# Density, mean nearest-neighbour distance and minimum direct gap of crystals of space group Pmm2 that contain oxygen

The table below lists the density, mean nearest-neighbour distance and minimum direct gap of 17 crystals of space group Pmm2 that contain oxygen. All values were calculated with r2SCAN in VASP.

```
crystal     density (g/cm³)  mean nearest-neighbour distance (Å)  minimum direct gap (eV)
ScPb2BiO6               8.7                               2.1240                    0.223
HfWO5                   7.4                               1.8841                    0.437
W3MoO12                 6.2                               1.8200                    0.674
Ba2ScNbO6               6.0                               2.1493                    1.730
Sr2HfPbO6               7.5                               2.1883                    1.776
RbYSO                   3.2                               2.4513                    1.813
Ba2ScTaO6               7.0                               2.1604                    1.882
TaPb2BiO6               8.8                               2.0865                    1.984
Zr2SnPbO6               6.9                               2.1202                    2.017
BaSrTiPbO6              6.8                               2.1178                    2.164
HfTi2Pb3O9              8.7                               2.0296                    2.617
Ba2SrTi3O9              5.7                               2.0894                    2.645
ZrHfTi2O8               6.5                               1.9795                    2.692
TaNbO5                  6.0                               1.8793                    3.005
Cs2TaNbO6               5.8                               2.1136                    3.058
Ba2TiSnO6               6.6                               2.1399                    3.123
ScTaPb2O6               8.8                               2.0498                    3.253
```

The minimum direct gap ranges from 0.223 eV for ScPb2BiO6 to 3.253 eV for ScTaPb2O6. The mean nearest-neighbour distance does not follow the minimum direct gap in any evident way. The mean minimum direct gap is 2.648 eV for the 5 crystals that contain titanium. It is 1.821 eV for all other crystals in the table. These calculations say nothing about whether every crystal listed can be made. Some of the crystals exist only on paper.